Here you will find calculated values of the volume per atom and density for 11 crystals of space group P-3m1. The calculations were done with PBE in the unnamed code. Unlike the other columns, the mean atomic mass was not calculated but taken from the formula of each crystal.

```
crystal  mean atomic mass (u)  volume per atom (Å³)  density (g/cm³)
Zr5N2                      69                  17.5              6.6
TaH4                       37                  12.5              4.9
Zr2AlN3                    42                  11.0              6.3
Hg2S3                      99                  21.9              7.5
Sc3NbO2                    43                  14.5              5.0
Mo                         96                  16.1              9.9
Mg2S3                      29                  19.7              2.4
In3Bi2                    152                  29.6              8.6
Ge2Br3                     77                  32.4              3.9
Zr4B                       75                  20.6              6.1
HfSi3O2                    49                  14.6              5.6
```

As a general tendency, the mean atomic mass is higher where the volume per atom is larger. Not every pair follows the trend. Mg2S3, whose volume per atom is larger than that of Sc3NbO2 (19.7 Å³ versus 14.5 Å³), has a mean atomic mass of 29 u, which is lower than the 43 u found for Sc3NbO2. Of all crystals in the table, Ge2Br3 has the largest volume per atom (32.4 Å³) and Zr2AlN3 the smallest (11.0 Å³).